**Films that contain aluminium: ionisation energy, minimum direct gap and surface energy**

Below are 11 films that contain aluminium. For each one the table gives the ionisation energy, minimum direct gap and surface energy, as calculated with PBEsol in VASP.

| crystal | crystal structure | film | ionisation energy (eV) | minimum direct gap (eV) | surface energy (J/m²) |
|---|---|---|---|---|---|
| TaAlO4(001) | C2/m | 18.4 Å | 6.91 | 3.917 | 0.9 |
| ScAlGaN3(11-20) | P3m1 | 8.1 Å | 4.59 | 1.847 | 1.7 |
| AlIn4Sb2P3(11-20) | R3m | 4.3 Å | 5.24 | 1.699 | 0.5 |
| AlBPN(11-20) | P3m1 | 4.7 Å | 5.43 | 1.521 | 1.5 |
| AlGa2In3P6(100) | C2 | 12.0 Å | 5.38 | 1.219 | 0.7 |
| Al2SbP(11-20) | P3m1 | 8.2 Å | 5.14 | 1.212 | 0.5 |
| AlSb(110) | zinc blende | 8.7 Å | 4.89 | 1.153 | 0.6 |
| Sc2AlInN4(11-20) | R-3m | 7.9 Å | 3.98 | 0.754 | 2.4 |
| Al4GaAs5(100) | I-4 | 18.0 Å | 4.98 | 0.686 | 1.3 |
| Sr3AlN3(0001) | P6_3/m | 10.7 Å | 3.40 | 0.592 | 0.6 |
| Sc2AlN3(001) | Immm | 13.7 Å | 3.38 | 0.587 | 2.8 |

In most cases, the crystals with a higher ionisation energy also show a larger minimum direct gap. Exceptions exist. Take AlGa2In3P6(100): its ionisation energy, 5.38 eV, is higher than that of ScAlGaN3(11-20), 4.59 eV. Yet its minimum direct gap, 1.219 eV, is smaller than that of ScAlGaN3(11-20), 1.847 eV. Of all entries, TaAlO4(001) has the largest minimum direct gap at 3.917 eV, and Sc2AlN3(001) has the smallest minimum direct gap at 0.587 eV.